**Point defects in crystals that contain tin, computed maximum atomic spin moment and gap between filled and empty levels**

This table holds maximum atomic spin moment and gap between filled and empty levels for 15 point defects in crystals that contain tin, all calculated in VASP at the HSE06 level. The crystal structures used here had been relaxed with PBE.

```
crystal,crystal structure,defect,max. spin moment of an atom (μB),gap between filled and empty levels (eV)
SnSiO4,C222_1,"P-doped, cell of 24 atoms",0.39,2.72
Sn3Se4S2,–,"Fe-doped, sheet, cell of 27 atoms",2.64,1.40
ZnSnS2,–,"11.1% In, sheet",0.26,1.01
Zn2GeSnN4,Pc,12.5% C,0.32,0.60
Si2GeSnO8,Cmmm,"Si vacancy, cell of 23 atoms",0.70,0.53
SnC,zinc blende,"Sn vacancy, cell of 31 atoms",0.42,0.41
GeSn3O8,Immm,"far pair of P dopants, cell of 24 atoms",0.41,0.39
TiSn2S6,–,"Sb-doped, sheet, cell of 27 atoms",0.17,0.36
ZrSn2S6,–,"Sb-doped, sheet, cell of 27 atoms",0.15,0.34
GeSnSe4,I-4,"In-doped, +1.5% biaxial strain in the (001) plane, cell of 30 atoms",0.08,0.21
Sn2Se3S,–,"Ga-doped, sheet, cell of 36 atoms",0.06,0.16
MgZnSn4O10,Amm2,"In-doped, cell of 48 atoms",0.30,0.13
ScSnSe2I,I-4m2,"Al-doped, cell of 25 atoms",0.11,0.04
Ge5SnN8,R-3m,20% Ga,0.16,0.00
SnS2,Fd-3m,"In-doped, cell of 24 atoms",0.12,0.00
```

Of all entries, Fe-doped Sn3Se4S2 shows the largest maximum atomic spin moment (2.64 μB) and Ga-doped Sn2Se3S the smallest (0.06 μB). As a rule, the gap between filled and empty levels is larger in crystals whose maximum atomic spin moment is larger. The tendency does not hold for GeSn3O8 (far pair of P dopants) and ZnSnS2 with 11.1% In. Despite a larger maximum atomic spin moment (0.41 μB against 0.26 μB), GeSn3O8 (far pair of P dopants) has a smaller gap between filled and empty levels, 0.39 eV against 1.01 eV. Likewise, Ge5SnN8 with 20% Ga does not follow the tendency when set against In-doped GeSnSe4. Its maximum atomic spin moment is larger (0.16 μB compared with 0.08 μB), and still its gap between filled and empty levels is smaller (0.00 eV compared with 0.21 eV).